Table of net spin moment per atom, density of states near the Fermi level and density for crystals of space group P-6m2

Here we list 8 crystals of space group P-6m2 together with their net spin moment per atom, density of states near the Fermi level and density. The values are results of PBEsol calculations that we run in the unnamed plane-wave code.

| crystal | net moment per atom (μB) | DOS within 0.2 eV of the Fermi level (states/eV per atom) | density (g/cm³) |
|---|---|---|---|
| VTl2CS | 0.2 | 0.587 | 8.63 |
| Rb2VCS | 0.3 | 0.614 | 3.80 |
| Y2CoNiO6 | 0.2 | 0.701 | 5.50 |
| Mn6GaSn | 1.0 | 1.415 | 8.70 |
| Y2AlCoO6 | 0.2 | 0.390 | 5.09 |
| TiV2CN2 | 0.2 | 0.732 | 5.87 |
| Co2AgAu | 0.9 | 1.223 | 12.54 |
| Ti3CrN4 | 0.2 | 0.708 | 5.74 |

Mn6GaSn shows the highest density of states near the Fermi level in the table, at 1.415 states/eV per atom, while Y2AlCoO6 has the lowest, at 0.390 states/eV per atom. In most cases, a higher density goes together with a higher density of states near the Fermi level. Compare VTl2CS with Y2CoNiO6: VTl2CS has the higher density, 8.63 g/cm³ against 5.50 g/cm³, while its density of states near the Fermi level of 0.587 states/eV per atom is lower than the 0.701 states/eV per atom of Y2CoNiO6. VTl2CS and Mn6GaSn have nearly the same density (8.63 g/cm³ and 8.70 g/cm³), but clearly different densities of states near the Fermi level (0.587 states/eV per atom and 1.415 states/eV per atom).